# Outward shift of the neighbours and defect formation energy for a set of point defects in crystals that contain magnesium

Table entries give the outward shift of the neighbours and defect formation energy for 8 point defects in crystals that contain magnesium. These values come from SevenNet-l3i5 calculations carried out in SevenNet.

| crystal | crystal structure | defect | mean outward shift of neighbours (Å) | defect formation energy (eV) |
|---|---|---|---|---|
| CaMgSi | Pnma | Mg-on-Ca antisite, cell of 24 atoms | -0.036 | 1.1 |
| MgCdTe2 | R3m | Te vacancy (next to 3 Cd and 1 Mg), cell of 27 atoms | -0.238 | 2.5 |
| MgZnO2 | P4/mmm | O vacancy (next to 4 Mg and 2 Zn), cell of 31 atoms | -0.044 | 5.6 |
| Mg2ZnO3 | C2/m | O vacancy (site 2 of 4), cell of 23 atoms | -0.001 | 6.1 |
| NaMgBO3 | C2/c | O vacancy (5-fold site), cell of 35 atoms | -0.158 | 6.2 |
| Mg4HfTiO8 | C2/m | O vacancy (next to 1 Hf and 3 Mg), cell of 27 atoms | -0.005 | 7.1 |
| Mg3CdF8 | Cmmm | Mg vacancy (site 2 of 2), cell of 23 atoms | 0.150 | 12.2 |
| BaSrMgTeO6 | F-43m | Te vacancy, cell of 39 atoms | 0.093 | 12.7 |

The outward shift of the neighbours ranges from -0.238 Å for the Te vacancy in MgCdTe2 to 0.150 Å for the Mg vacancy in Mg3CdF8. The table shows a tendency for the outward shift of the neighbours to grow as the defect formation energy grows. The tendency does not hold for the O vacancy in NaMgBO3 and the Mg-on-Ca antisite in CaMgSi: the O vacancy in NaMgBO3 has the higher defect formation energy, 6.2 eV against 1.1 eV, but a smaller outward shift of the neighbours, -0.158 Å against -0.036 Å. The defects carry no charge. Their energies are for exchange of atoms with the pure elements.